**Crystals of space group P2_1/c: shear modulus and volume per atom**

Using PET-OMat-S as implemented in UPET, the shear modulus and volume per atom were calculated for 12 crystals of space group P2_1/c. The results are shown below.

| crystal | shear modulus (GPa) | volume per atom (Å³) |
|---|---|---|
| ZnCuS4 | 25 | 17.168 |
| NiSeS | 37 | 16.299 |
| RuOsP4 | 131 | 14.858 |
| HfSnS4 | 33 | 22.927 |
| MgAs2P2 | 25 | 22.009 |
| Pd2SiGe | 45 | 15.865 |
| La2SnPbS6 | 18 | 25.766 |
| IrMoO4 | 85 | 11.428 |
| BaPbS2 | 15 | 31.863 |
| VWO4 | 95 | 11.521 |
| VO2 | 98 | 9.691 |
| MgAs4 | 26 | 24.053 |

Crystals with a larger volume per atom mostly have a lower shear modulus. A case that runs against it is RuOsP4, whose volume per atom of 14.858 Å³ exceeds the 11.428 Å³ of IrMoO4, while its shear modulus of 131 GPa is higher than the value for IrMoO4, 85 GPa. Averaged over the 3 crystals that contain oxygen, the volume per atom is 10.880 Å³, against 21.201 Å³ for the remaining crystals.